## Calculated maximum shift of a host atom and density of states near the Fermi level for point defects in crystals that contain sulfur

For 9 point defects in crystals that contain sulfur, we calculated the maximum shift of a host atom and density of states near the Fermi level with PBEsol in the unnamed code, and the results are gathered in the table below.

| crystal | crystal structure | defect | max. shift of a host atom (Å) | DOS within 0.4 eV of the Fermi level (states/eV per atom) |
|---|---|---|---|---|
| Nb3CrS6 | P6_322 | N interstitial, cell of 41 atoms | 0.891 | 0.294 |
| TaPbS2 | P6_3/mmc | Pb-on-S antisite, cell of 32 atoms | 1.209 | 0.382 |
| NbW2S6 | – | S vacancy (next to 2 Nb and 1 W), sheet, cell of 26 atoms | 0.082 | 0.420 |
| Cu3AsS4 | P-43m | K interstitial, cell of 33 atoms | 1.488 | 0.388 |
| LaS | rock salt | S vacancy, cell of 31 atoms | 0.045 | 0.601 |
| NiS | R3m | S vacancy, cell of 29 atoms | 0.137 | 0.553 |
| GdS | rock salt | Gd vacancy, cell of 31 atoms | 0.011 | 0.854 |
| ZnCuS2 | P-4m2 | S vacancy, cell of 31 atoms | 0.550 | 0.487 |
| Ga2In2Te5S | Cm | Ga vacancy (site 2 of 2), cell of 29 atoms | 1.004 | 0.211 |

For the maximum shift of a host atom, the two extremes are the K interstitial in Cu3AsS4, at 1.488 Å, and the Gd vacancy in GdS, at 0.011 Å. There is a general tendency for the density of states near the Fermi level to be lower in crystals whose maximum shift of a host atom is larger. An exception appears with the K interstitial in Cu3AsS4 and the N interstitial in Nb3CrS6. The density of states near the Fermi level of the K interstitial in Cu3AsS4 is higher (0.388 states/eV per atom, against 0.294 states/eV per atom for the N interstitial in Nb3CrS6), even though the K interstitial in Cu3AsS4 has the larger maximum shift of a host atom (1.488 Å, against 0.891 Å).